**Comparison of films that contain iridium by density of states near the Fermi level and work function**

We calculated the density of states near the Fermi level and work function for 6 films that contain iridium using revPBE in GPAW 26.7.0, and the results are gathered in the table. The geometries used here come from an earlier relaxation with PBE, not with the method that produced the tabulated values.

| crystal | crystal structure | film | DOS within 0.2 eV of the Fermi level (states/eV per atom) | work function (eV) |
|---|---|---|---|---|
| HfIrSi2(100) | Pmn2_1 | 4.0 Å | 0.604 | 4.4 |
| Ir4Ru2P3(111) | – | 10 Å, Ru at the surface | 0.799 | 4.4 |
| NbIrGe(010) | Pnma | 7.8 Å | 0.835 | 4.5 |
| IrSi(001) | Pnma | 9.5 Å | 0.534 | 4.7 |
| Ir2P(111) | – | 10 Å, Ir at the surface | 0.344 | 4.8 |
| Co2NiIr(110) | Pmmm | 4.2 Å | 1.448 | 5.0 |

There is no clear trend linking the density of states near the Fermi level to the work function in this set.